This entry collects 15 crystals of space group Pm-3m. For each one, the formation energy, Young's modulus, bulk modulus and density were calculated with PBEsol, and the runs were done in GPAW.

| crystal | formation energy (eV/atom) | Young's modulus (GPa) | bulk modulus (GPa) | density (g/cm³) |
|---|---|---|---|---|
| TiNb3N4 | −1.379 | 421 | 329 | 7.79 |
| Zr3TaC4 | −0.899 | 465 | 263 | 8.57 |
| ZnCo3C | −0.048 | 322 | 249 | 8.36 |
| ScAl3N4 | −1.379 | 463 | 243 | 4.11 |
| Sc3HfN4 | −2.111 | 443 | 239 | 6.88 |
| MgCo3C | −0.093 | 316 | 219 | 6.77 |
| Sc3GaC | −0.714 | 213 | 108 | 4.12 |
| Sc3PbC | −0.769 | 199 | 106 | 6.44 |
| Sc4AsP3 | −1.520 | 159 | 102 | 3.89 |
| Sc4As3P | −1.447 | 148 | 96 | 4.66 |
| Lu3TlC | −0.568 | 188 | 95 | 11.77 |
| Cd3PbS4 | −0.505 | 88 | 75 | 6.64 |
| SnPb3S4 | −0.518 | 82 | 60 | 7.16 |
| Mg8Si3Sn | −0.160 | 94 | 53 | 2.49 |
| Cs3AgCl4 | −1.450 | 19 | 18 | 3.71 |

Crystals with a higher Young's modulus tend to have a higher bulk modulus as well, though the trend has exceptions. There are exceptions, ScAl3N4 among them. Its Young's modulus (463 GPa) is higher than that of TiNb3N4 (421 GPa), while its bulk modulus (243 GPa) is lower than that of TiNb3N4 (329 GPa).